Calculations with r2SCAN in VASP provided the electron affinity and band gap of 11 films with (001) faces, which are listed in the table below.

| crystal | crystal structure | film | electron affinity (eV) | band gap (eV) |
|---|---|---|---|---|
| Al2Si2O7(001) | C2/c | 13.2 Å | 1.44 | 5.5 |
| CsCl(001) | rock salt | 10.6 Å | 0.71 | 5.4 |
| TaInO4(001) | P2/c | 10.3 Å | 3.74 | 3.3 |
| ZnSi2SnO6(001) | C2/c | 7.7 Å | 3.20 | 3.2 |
| YVO4(001) | I4_1/a | 11.1 Å | 4.50 | 3.1 |
| BaTeO3(001) | P2_1/m | 20.3 Å | 2.25 | 3.1 |
| Al2Ga2GeO8(001) | C2/m | 15.2 Å | 4.88 | 2.1 |
| Si(001) | diamond | 6.8 Å, H-capped | 3.55 | 1.9 |
| MgTe(001) | rock salt | 11.9 Å | 4.03 | 1.3 |
| InAs(001) | Pa-3 | 11.3 Å | 4.40 | 0.6 |
| NbNiO4(001) | P2/c | 9.9 Å | 7.08 | 0.5 |

Among these crystals, NbNiO4(001) has the largest electron affinity, at 7.08 eV, and CsCl(001) the smallest, at 0.71 eV. A crystal with a larger band gap usually has a smaller electron affinity, with some exceptions. The trend does not hold for TaInO4(001) and BaTeO3(001). Although the band gap of TaInO4(001) is larger, at 3.3 eV compared with 3.1 eV, its electron affinity is larger: 3.74 eV against 2.25 eV.